Results for crystals that contain copper, Debye temperature, elastic constant C44, elastic constant C12 and elastic constant C11

Below, the Debye temperature, elastic constant C44, elastic constant C12 and elastic constant C11 of 9 crystals that contain copper are shown. These values were obtained from LDA calculations in CP2K.

```
crystal,elastic Debye temperature (K),C44 (GPa),C12 (GPa),C11 (GPa)
CuO (rock salt),422,51.5,193.0,288.73
NiCu2Hg (P4/mmm),316,79.1,164.0,227.28
CuO (wurtzite),290,19.9,138.6,169.97
Cu2C (antifluorite),484,52.0,133.2,392.38
AlNiCu (P3m1),440,62.2,120.7,253.58
CuInS2 (I-42d),294,41.0,70.2,104.86
Cu3N (ReO3 type),369,18.8,64.4,301.48
Al2CuAgTe4 (I-42m),222,29.6,49.2,76.23
In2CuAsSe2 (I-4m2),236,33.5,34.6,106.83
```

Of all entries, the Debye temperature of Cu2C is highest (484 K). That of Al2CuAgTe4 is lowest (222 K). On the whole, the elastic constant C11 is higher in crystals whose Debye temperature is higher. The trend is not without exceptions. AlNiCu is an exception. Its Debye temperature is higher than that of Cu3N (440 K against 369 K). Yet its elastic constant C11, 253.58 GPa, is lower than that of Cu3N, 301.48 GPa.